This table contains 9 crystals that contain molybdenum. Their density and volume per atom were computed in GPAW with PBEsol. The values of mean atomic mass were obtained from the formula, not from the calculations.

```
crystal            density (g/cm³)  mean atomic mass (u)  volume per atom (Å³)
NbCoRuMo (Pmmm)               10.4                  87.2                13.962
FeMoBiP (P3m1)                10.0                  97.9                16.226
Mo2B (I4/mcm)                  9.4                  67.6                11.924
TaMoSi2Ge2 (C2/m)              9.0                  79.7                14.636
W2MoSi6 (C222)                 8.8                  70.2                13.328
MoB2 (P6/mmm)                  7.5                  39.2                 8.624
MoSe2 (Pa-3)                   7.1                  84.6                19.768
WMoO5 (Amm2)                   6.6                  51.4                13.010
Ti3MoSi4 (Pm)                  5.1                  44.0                14.332
```

- Crystals with a higher mean atomic mass tend to have a larger volume per atom as well.
- Against the trend, a higher mean atomic mass is found for NbCoRuMo than for TaMoSi2Ge2 (87.2 u and 79.7 u), whereas the volume per atom of NbCoRuMo is smaller: 13.962 Å³, compared with 14.636 Å³.
- Of all entries, MoSe2 has the largest volume per atom, at 19.768 Å³, while MoB2 has the smallest, at 8.624 Å³.

It should be kept in mind that the possibility of making all of these crystals is not shown by such calculations. Some of them exist only on paper.